Results for crystals that contain oxygen: density, minimum optical phonon frequency, bulk modulus and elastic constant C44

For 14 crystals that contain oxygen, we calculated the density, minimum optical phonon frequency, bulk modulus and elastic constant C44 with MACE-MPA-0+D3(BJ), using MACE 0.3.16. The results are collected in the table below.

```json
[
  {"crystal": "BaTiAl2O6", "structure": "P4/mmm", "density (g/cm³)": 5.3, "min. optical phonon at Γ (cm⁻¹)": -314, "bulk modulus (GPa)": 182.97, "C44 (GPa)": 77},
  {"crystal": "Ca2ZrPbO6", "structure": "P4/mmm", "density (g/cm³)": 5.4, "min. optical phonon at Γ (cm⁻¹)": -239, "bulk modulus (GPa)": 145.56, "C44 (GPa)": 46},
  {"crystal": "ZrAl2PbO6", "structure": "P4/mmm", "density (g/cm³)": 7.2, "min. optical phonon at Γ (cm⁻¹)": -223, "bulk modulus (GPa)": 179.67, "C44 (GPa)": 132},
  {"crystal": "Sr3ZnO4", "structure": "Pm-3m", "density (g/cm³)": 5.2, "min. optical phonon at Γ (cm⁻¹)": -220, "bulk modulus (GPa)": 99.33, "C44 (GPa)": 57},
  {"crystal": "Lu2GaInO6", "structure": "P-3m1", "density (g/cm³)": 7.8, "min. optical phonon at Γ (cm⁻¹)": -124, "bulk modulus (GPa)": 151.21, "C44 (GPa)": 53},
  {"crystal": "MgSn3O4", "structure": "P4mm", "density (g/cm³)": 5.2, "min. optical phonon at Γ (cm⁻¹)": 33, "bulk modulus (GPa)": 48.24, "C44 (GPa)": 8},
  {"crystal": "Sr2InSbO6", "structure": "P4/mmm", "density (g/cm³)": 6.1, "min. optical phonon at Γ (cm⁻¹)": 40, "bulk modulus (GPa)": 125.11, "C44 (GPa)": 43},
  {"crystal": "MgZn3CdO5", "structure": "R3m", "density (g/cm³)": 5.3, "min. optical phonon at Γ (cm⁻¹)": 43, "bulk modulus (GPa)": 119.29, "C44 (GPa)": 28},
  {"crystal": "MgZn5O6", "structure": "R3", "density (g/cm³)": 5.1, "min. optical phonon at Γ (cm⁻¹)": 97, "bulk modulus (GPa)": 138.40, "C44 (GPa)": 36},
  {"crystal": "SnO2", "structure": "rutile", "density (g/cm³)": 6.8, "min. optical phonon at Γ (cm⁻¹)": 99, "bulk modulus (GPa)": 183.29, "C44 (GPa)": 88},
  {"crystal": "ScAlO3", "structure": "P6_3/mmc", "density (g/cm³)": 3.8, "min. optical phonon at Γ (cm⁻¹)": 134, "bulk modulus (GPa)": 199.35, "C44 (GPa)": 143},
  {"crystal": "LuTaSi2O8", "structure": "I-4", "density (g/cm³)": 7.6, "min. optical phonon at Γ (cm⁻¹)": 137, "bulk modulus (GPa)": 230.25, "C44 (GPa)": 87},
  {"crystal": "GeO2", "structure": "rutile", "density (g/cm³)": 6.1, "min. optical phonon at Γ (cm⁻¹)": 155, "bulk modulus (GPa)": 215.37, "C44 (GPa)": 144},
  {"crystal": "ScAlO3", "structure": "R32", "density (g/cm³)": 3.9, "min. optical phonon at Γ (cm⁻¹)": 204, "bulk modulus (GPa)": 197.83, "C44 (GPa)": 95}
]
```

GeO2 has the highest elastic constant C44 in the table, at 144 GPa, and MgSn3O4 has the lowest elastic constant C44, at 8 GPa. On the whole, the bulk modulus rises with the elastic constant C44.

One exception is given by ZrAl2PbO6 and LuTaSi2O8: the elastic constant C44 is higher for ZrAl2PbO6 (132 GPa) than for LuTaSi2O8 (87 GPa), while the bulk modulus is lower for ZrAl2PbO6 (179.67 GPa) than for LuTaSi2O8 (230.25 GPa). Splitting the table, we find a mean elastic constant C44 of 24 GPa for the 3 crystals that contain magnesium and of 88 GPa for all others.

Negative entries in the phonon table denote imaginary frequencies, which indicate that the structure is not stable in this form.